**Results for crystals of space group P-4m2: effective hole mass and refractive index**

For 8 crystals of space group P-4m2, effective hole mass and refractive index were calculated with PBE in VASP 6.6.1. The table sums up what came out.

```
crystal	hole mass (mₑ)	long-wavelength refractive index
ZnBeS2	0.45	2.365
Zr2HfSiO8	1.51	2.318
YGaN2	1.46	2.671
Al2PN	0.49	2.738
SiGeC6	0.42	2.715
LuNbO4	1.54	2.587
SiSnC2	0.36	2.925
RbMgScN2	1.57	2.183
```

Sorting by effective hole mass mostly sorts by refractive index in reverse: crystals with a larger effective hole mass generally show a lower refractive index. The trend breaks for YGaN2 and ZnBeS2. With 1.46 mₑ against 0.45 mₑ, the effective hole mass of YGaN2 is larger, while its refractive index of 2.671 is higher than the 2.365 of ZnBeS2. For refractive index, the range runs from 2.183 for RbMgScN2 up to 2.925 for SiSnC2.